12 crystals of the WC type were calculated with r2SCAN in VASP. The table gives their lattice parameter c and mean nearest-neighbour distance.

\begin{tabular}{lrr}
\hline
crystal & c (Å) & mean nearest-neighbour distance (Å) \\
\hline
RuOs & 4.2939 & 2.660 \\
CuRh & 4.2802 & 2.629 \\
TiNb & 4.8633 & 2.913 \\
WS & 3.3742 & 2.477 \\
ZrTe & 3.8684 & 2.928 \\
BeAl & 4.0503 & 2.549 \\
AlN & 2.5578 & 2.067 \\
PdRu & 4.4162 & 2.711 \\
LuY & 5.5898 & 3.483 \\
MnFe & 3.8958 & 2.407 \\
TiO & 2.8266 & 2.151 \\
MgZr & 5.5295 & 3.045 \\
\hline
\end{tabular}

The lattice parameter c ranges from 2.5578 Å for AlN to 5.5898 Å for LuY. Where the mean nearest-neighbour distance is larger, the lattice parameter c is usually larger too. ZrTe and RuOs go against this: ZrTe has the larger mean nearest-neighbour distance (2.928 Å against 2.660 Å), yet its lattice parameter c is smaller, 3.8684 Å against 4.2939 Å.